## A computational survey of minimum direct gap, ionisation energy and electron affinity in films with (001) faces that contain oxygen

Using GPAW 26.7.0 at the PBE0@PBE level, I obtained the minimum direct gap, ionisation energy and electron affinity for 17 films with (001) faces that contain oxygen, as tabulated below. For the crystal structures, I relied on a prior relaxation performed with PBEsol.

| crystal | crystal structure | film | minimum direct gap (eV) | ionisation energy (eV) | electron affinity (eV) |
|---|---|---|---|---|---|
| ZrHfO4(001) | P2_1 | 10.4 Å | 5.246 | 6.16 | 0.956 |
| LaNbO4(001) | I4_1/a | 5.7 Å | 6.977 | 8.33 | 1.351 |
| TaAlO4(001) | C2/m | 6.2 Å | 7.016 | 8.48 | 1.510 |
| LiAlO2(001) | P4_12_12 | 14.1 Å | 6.360 | 8.06 | 1.695 |
| ZrO2(001) | Pnma | 6.5 Å | 6.452 | 8.22 | 1.957 |
| SrMgO2(001) | Pnma | 16.3 Å | 5.155 | 7.16 | 2.006 |
| YNbO4(001) | P2/c | 5.3 Å | 6.818 | 8.84 | 2.023 |
| AgAsO2(001) | C2 | 18.9 Å | 4.544 | 6.47 | 2.235 |
| WPbO4(001) | I4_1/a | 8.9 Å | 5.173 | 8.11 | 3.127 |
| MgWO4(001) | P2/c | 7.4 Å | 5.434 | 8.51 | 3.168 |
| Al2Ge2O7(001) | C2/c | 13.7 Å | 6.085 | 9.66 | 3.579 |
| ZnO(001) | rock salt | 10.7 Å | 4.494 | 6.91 | 3.634 |
| Al4GeO8(001) | C2/m | 22.7 Å | 4.681 | 8.36 | 3.676 |
| Zr3S2O4(001) | – | 8 Å, S at the surface | 3.865 | 7.68 | 4.278 |
| SiGeO4(001) | P2_1 | 21.1 Å | 5.614 | 9.90 | 4.301 |
| MgTa2O6(001) | P4_2/mnm | 4.6 Å | 4.376 | 9.00 | 4.620 |
| SnO2(001) | rutile | 4.8 Å | 3.048 | 8.01 | 5.216 |

I observe a tendency for the minimum direct gap to decrease as the electron affinity increases, with some exceptions. Compare YNbO4(001) and ZrHfO4(001). The electron affinity of YNbO4(001) is larger (2.023 eV against 0.956 eV), but its minimum direct gap is larger (6.818 eV against 5.246 eV), contrary to the tendency.

A nearly identical electron affinity (3.579 eV for Al2Ge2O7(001), 3.634 eV for ZnO(001)) does not imply a similar minimum direct gap: the values are 6.085 eV and 4.494 eV. I find the largest minimum direct gap for TaAlO4(001) and the smallest for SnO2(001), at 7.016 eV and 3.048 eV respectively.